For this sheet I ran rVV10 calculations in the unnamed code on 12 crystals that contain arsenic. The table gives the resulting formation energy, mean nearest-neighbour distance and minimum optical phonon frequency.

```
crystal    structure  formation energy (eV/atom)  mean nearest-neighbour distance (Å)  min. optical phonon at Γ (cm⁻¹)
BiSbAs2O8         Pm                      −1.373                                1.792                            36.59
ScPbAsBr2      P-6m2                      −0.730                                2.901                           −77.50
YPbAsI2        P-6m2                      −0.649                                3.095                           −80.43
ScPbAsI2       P-6m2                      −0.634                                3.015                           −69.21
Sn2AsBr         Amm2                      −0.292                                2.875                           −66.09
PbBiAsI2       P-6m2                      −0.263                                3.122                           −39.52
AlGaSbAs        P3m1                      −0.219                                2.559                            47.52
As3PTe6           Pm                       0.045                                2.738                            43.98
Sb3As             Cm                       0.052                                2.780                            33.63
Bi3As             Cm                       0.064                                2.933                            29.77
BAs             Fmm2                       0.389                                1.960                           132.54
B3As              Cm                       0.638                                1.760                           188.22
```

The mean nearest-neighbour distance and the minimum optical phonon frequency tend to move in opposite directions: where the mean nearest-neighbour distance is larger, the minimum optical phonon frequency is mostly lower. Not every pair follows this. For PbBiAsI2 the mean nearest-neighbour distance is 3.122 Å and for ScPbAsBr2 it is 2.901 Å, so PbBiAsI2 has the larger mean nearest-neighbour distance, yet the minimum optical phonon frequency of PbBiAsI2, −39.52 cm⁻¹, is higher than that of ScPbAsBr2, −77.50 cm⁻¹.

The phonon frequencies in the table include a negative value. By convention this denotes an imaginary frequency, and an imaginary frequency shows that the structure is not stable as given.